Listed are 8 crystals of space group R-3m together with their band gaps. The values were calculated in GPAW 26.7.0 with r2SCAN. All structures used here were previously relaxed with PBEsol. No calculation enters the mean atomic mass, which is determined by the formula of each crystal.

```
crystal,mean atomic mass (u),band gap (eV)
InPb,161.0,0.0
ZnPbTe2,131.9,0.0
Sn,118.7,0.0
CoPd,82.7,0.0
Na5CuSb2,52.8,0.7
Li4AsCl,23.0,0.8
Li4PCl,15.7,1.2
Li4NCl,12.9,2.2
```

The band gap and the mean atomic mass tend to move in opposite directions: where the band gap is larger, the mean atomic mass is mostly lower.